The table lists surface energy and mean nearest-neighbour distance for 15 films with (110) faces that contain tantalum. All values were calculated with PBE in VASP 6.6.1.

| crystal | crystal structure | film | surface energy (J/m²) | mean nearest-neighbour distance (Å) |
|---|---|---|---|---|
| TiTa(110) | CsCl type | 11.6 Å | 1.94 | 2.7384 |
| TaNbRu2(110) | P4/mmm | 4.3 Å | 2.29 | 2.6207 |
| TaAs2(110) | C2/m | 9.5 Å | 1.33 | 2.6188 |
| TaAlRu2(110) | P4/mmm | 6.6 Å | 2.42 | 2.6127 |
| TiTaRu2(110) | Heusler | 4.4 Å | 2.14 | 2.5611 |
| TaWMo(110) | Fmm2 | 3.9 Å | 3.07 | 2.5191 |
| TaCoSb(110) | half-Heusler | 8.4 Å | 0.99 | 2.4821 |
| TiTaCoRu(110) | P4mm | 4.4 Å | 2.03 | 2.4571 |
| TaIrSi2(110) | Pmn2_1 | 10.0 Å | 1.00 | 2.4483 |
| TaB(110) | rock salt | 11.4 Å | 4.08 | 2.2579 |
| ZrTaC2(110) | P4/mmm | 6.9 Å | 1.42 | 2.2351 |
| TaC(110) | rock salt | 7.9 Å | 3.31 | 2.1543 |
| TiTaC2(110) | P4/mmm | 4.4 Å | 1.77 | 2.1456 |
| Ta2VC3(110) | I4/mmm | 8.8 Å | 1.43 | 2.0811 |
| TaAlO4(110) | I4_1md | 6.9 Å | 1.04 | 1.8829 |

Of all entries, TaB(110) has the highest surface energy (4.08 J/m²). TaCoSb(110) has the lowest (0.99 J/m²). In these data, the surface energy does not follow the mean nearest-neighbour distance in any clear way. The mean nearest-neighbour distance hardly separates TaB(110) (2.2579 Å) from ZrTaC2(110) (2.2351 Å). The surface energy does, at 4.08 J/m² and 1.42 J/m².